The following table gathers 13 crystals that contain nickel, together with their Poisson's ratio and Drude plasma energy as calculated at the PBE level in VASP.

```
crystal             Poisson's ratio  Drude plasma energy (eV)
Al2NiRh (P4/mmm)              0.306                      5.20
MnNi (CsCl type)              0.381                      5.41
NiAu (P4/mmm)                 0.413                      5.61
Al3Ni2Rh (P4/mmm)             0.296                      5.71
FeNi3 (Cu3Au type)            0.290                      5.87
NiCu3 (Cu3Au type)            0.351                      5.95
Ni3Rh (Cu3Au type)            0.303                      6.10
ZnNi (P4/mmm)                 0.318                      6.20
NiW3 (Cu3Au type)             0.365                      6.68
NiIr (P4/mmm)                 0.295                      7.15
AlNi (CsCl type)              0.304                      7.17
NiRh3 (Cu3Au type)            0.272                      7.29
AlNiCu2 (F-43m)               0.385                      7.72
```

If you compare the Drude plasma energy with the Poisson's ratio, you will not find a consistent pattern in this table.